# A table of distance to the site's neighbours, maximum gap near the Fermi level and change in volume per atom for point defects in crystals that contain tin

For each of 8 point defects in crystals that contain tin, we calculated the distance to the site's neighbours, maximum gap near the Fermi level and change in volume per atom with PBEsol, using VASP 6.6.1, and the results are collected in the table below.

```
crystal     crystal structure                      defect  mean distance to neighbours (Å)  max. gap near the Fermi level (eV)  change in volume (%)
BaHf2SnO6                Pmm2                     8.33% F                            2.206                               2.987                  1.21
ZnAl4SnO8                C2/m                     6.25% N                            1.923                               1.359                 -1.17
Ba2TiSnO6               Fm-3m                     4.17% P                            2.289                               1.354                  3.91
SnS2                    Fd-3m                      25% Al                            2.421                               0.730                 -5.76
Si5SnC6                  P3m1  In-doped, cell of 48 atoms                            2.125                               0.510                 -0.19
ZrNiSn           half-Heusler                    12.5% Cu                            2.666                               0.448                  0.50
Si3GeSn                    Cm  Bi-doped, cell of 30 atoms                            2.687                               0.312                  0.66
ZnAg2SnTe4                I-4  In-doped, cell of 32 atoms                            2.796                               0.203                 -0.43
```

Of all the crystals in the table, BaHf2SnO6 with 8.33% F has the largest maximum gap near the Fermi level, at 2.987 eV, and In-doped ZnAg2SnTe4 the smallest maximum gap near the Fermi level, at 0.203 eV. As a rule, though not without exceptions, the crystals whose distance to the site's neighbours is larger have a smaller maximum gap near the Fermi level. Not every pair follows this pattern. Compare Ba2TiSnO6 with 4.17% P and In-doped Si5SnC6: Ba2TiSnO6 with 4.17% P has the larger distance to the site's neighbours, 2.289 Å to 2.125 Å, and still its maximum gap near the Fermi level, 1.354 eV, is larger than the 0.510 eV of In-doped Si5SnC6.